## Calculated volume per atom and density of crystals of three elements

Calculations with WC, performed in SIESTA 5.4.2, provide the volume per atom and density of the 9 crystals of three elements gathered in the following table. The mean atomic mass is not a result of the calculations but follows directly from the chemical formula.

```
crystal                    volume per atom (Å³)  density (g/cm³)  mean atomic mass (u)
CuAuSn2 (P-3m1)                          20.697             10.0                   124
HfMoGe2 (Immm)                           16.938             10.3                   105
GeSnSe4 (I-4)                            29.319              4.8                    85
NiPdGe4 (R-3m)                           16.876              7.5                    76
Sr2PdO3 (Immm)                           14.872              6.1                    55
Ni4Si3Sn (Pmm2)                          12.721              7.1                    55
GaInN2 (R3m)                             13.715              6.4                    53
LaTiO3 (cubic perovskite)                12.024              6.5                    47
AlHO2 (Pmn2_1)                            6.980              3.6                    15
```

In terms of volume per atom, the table spans from AlHO2, at 6.980 Å³, up to GeSnSe4, at 29.319 Å³. Crystals with a larger volume per atom tend to have a higher mean atomic mass as well. Not every pair follows this pattern. Although GeSnSe4 has a larger volume per atom than CuAuSn2, 29.319 Å³ versus 20.697 Å³, its mean atomic mass of 85 u is lower than that of CuAuSn2, which is 124 u. For the 3 entries that contain germanium, the mean volume per atom comes to 21.044 Å³. The other entries average 13.502 Å³.